Minimum direct gap, ionisation energy and energy above the bulk computed for sheets that contain molybdenum

The table below lists the minimum direct gap, ionisation energy and energy above the bulk of 6 sheets that contain molybdenum, calculated with optB88-vdW in CP2K.

| crystal | form | minimum direct gap (eV) | ionisation energy (eV) | energy above the bulk (J/m²) |
|---|---|---|---|---|
| Mo2SeS3 | 2 layers | 1.5 | 5.25 | 0.42 |
| MoO3 | 2 layers | 2.6 | 8.75 | 0.49 |
| WMoSe4 | 2 layers | 1.3 | 5.30 | 0.42 |
| WMoBr4O4 | single layer | 0.8 | 6.93 | 0.17 |
| MoTe2 | 3 layers | 0.9 | 4.23 | 0.37 |
| MoS2 | single layer | 1.7 | 6.13 | 0.45 |

Of all entries, MoO3 shows the highest energy above the bulk, 0.49 J/m², and WMoBr4O4 the lowest, 0.17 J/m². The data suggest that the energy above the bulk is generally higher in crystals whose minimum direct gap is larger.